The table below lists the density and mean nearest-neighbour distance of 11 crystals of space group P-4m2, as calculated with GFN1-xTB in tblite.

| crystal | density (g/cm³) | mean nearest-neighbour distance (Å) |
|---|---|---|
| Al4AsP3 | 2.668 | 2.396 |
| ZrTiS4 | 3.978 | 2.531 |
| Ga2AsP | 4.394 | 2.459 |
| InB3P4 | 3.745 | 2.090 |
| SiGe3 | 4.305 | 2.480 |
| In6SbAs2P3 | 5.174 | 2.612 |
| Si3Ge4Sn | 4.236 | 2.478 |
| Ge3Sn | 5.361 | 2.533 |
| In4AsP3 | 4.832 | 2.589 |
| Ga4AsP3 | 4.055 | 2.450 |
| Ga3AlAs4 | 4.750 | 2.468 |

In general, crystals with a larger mean nearest-neighbour distance also have a higher density, although the relation is not strict. This does not hold for ZrTiS4 and Ga2AsP. The mean nearest-neighbour distance is 2.531 Å for ZrTiS4 and 2.459 Å for Ga2AsP, whereas the density is 3.978 g/cm³ for ZrTiS4 and 4.394 g/cm³ for Ga2AsP, so that the density of ZrTiS4 is lower. The mean nearest-neighbour distance is nearly the same for ZrTiS4 and Ge3Sn (2.531 Å and 2.533 Å), but their densities differ clearly, at 3.978 g/cm³ and 5.361 g/cm³. A monotonic increase in mean nearest-neighbour distance is seen down the group in the series Al4AsP3 2.396 Å, Ga4AsP3 2.450 Å, In4AsP3 2.589 Å. Of the crystals in the table, In6SbAs2P3 has the largest mean nearest-neighbour distance, at 2.612 Å, and InB3P4 has the smallest, at 2.090 Å.